The lattice parameter a and density of states near the Fermi level given below were computed for 8 crystals with the bcc structure at the rev-vdW-DF2 level, with CP2K 2026.2 used for all runs.

```
crystal   a (Å)  DOS within 0.2 eV of the Fermi level (states/eV per atom)
Cs       5.9097                                                      1.266
Na       4.1936                                                      0.443
In       3.8061                                                      0.469
Mg       3.6101                                                      0.384
Zr       3.5538                                                      1.679
Ag       3.2783                                                      0.282
Al       3.2386                                                      0.426
Ti       3.2311                                                      2.201
```

No consistent tendency linking lattice parameter a to density of states near the Fermi level can be made out from these data.